We have now calculated the basal-plane phonon-limited electron mobility at 300 K, minimum direct gap and maximum zone-centre phonon frequency without LO shift for 9 crystals of two elements, using r2SCAN+D3(BJ) in VASP 6.6.1, and the results are collected in the table. For the mobility, the bands were fitted to HSE06 in VASP, and the electron–phonon couplings come from a GGA in Quantum ESPRESSO.

```
crystal  structure  basal-plane phonon-limited electron mobility at 300 K (cm²/(V s))  minimum direct gap (eV)  max. phonon at Γ, no LO shift (cm⁻¹)
InSe           R3m                                                                864                     0.82                                   229
SnS2        P6_3mc                                                                 98                     1.88                                   364
WS2       P6_3/mmc                                                                213                     1.90                                   444
HfS2     CdI2 type                                                                 37                     2.24                                   339
SnS2     CdI2 type                                                                 63                     2.25                                   345
MgTe          R-3m                                                                122                     2.81                                   261
BeTe          R-3m                                                                197                     3.14                                   476
BeSe         P-3m1                                                                197                     4.77                                   515
BeS          P-3m1                                                                159                     5.22                                   593
```

Of the crystals in the table, InSe has the highest basal-plane phonon-limited electron mobility at 300 K, at 864 cm²/(V s), and HfS2 the lowest, at 37 cm²/(V s). The basal-plane phonon-limited electron mobility at 300 K and the maximum zone-centre phonon frequency without LO shift don't seem to be connected in any clear way here.